Oxygen-doped crystals: change in volume per atom, distance to the site's neighbours and density of states near the Fermi level

This table gives change in volume per atom, distance to the site's neighbours and density of states near the Fermi level for 6 oxygen-doped crystals. Calculations done in VASP at the LAK level.

| crystal | crystal structure | defect | change in volume (%) | mean distance to neighbours (Å) | DOS within 0.4 eV of the Fermi level (states/eV per atom) |
|---|---|---|---|---|---|
| MoB2 | P6/mmm | O-doped, cell of 24 atoms | 2.090 | 1.8100 | 0.448 |
| ZrMoN2 | P-6m2 | O-doped, cell of 36 atoms | 0.279 | 2.3549 | 0.432 |
| TaNbN | P31m | O-doped, cell of 27 atoms | 0.209 | 2.2021 | 0.399 |
| Zr2NbN3 | P-3m1 | O-doped, cell of 24 atoms | 0.249 | 2.3924 | 0.364 |
| Ti4C3N | Pm-3m | O-doped, cell of 32 atoms | 0.187 | 2.2255 | 0.234 |
| Si3C | P3m1 | O-doped, cell of 36 atoms | −0.931 | 2.1598 | 0.109 |

Density of states near the Fermi level and change in volume per atom tend to rise together here. There are exceptions. One case that does not fit: O-doped TaNbN against O-doped Zr2NbN3. The density of states near the Fermi level of O-doped TaNbN is higher (0.399 states/eV per atom against 0.364 states/eV per atom). Its change in volume per atom is smaller (0.209 % against 0.249 %). O-doped MoB2 has the highest density of states near the Fermi level in the table, 0.448 states/eV per atom. O-doped Si3C has the lowest, 0.109 states/eV per atom.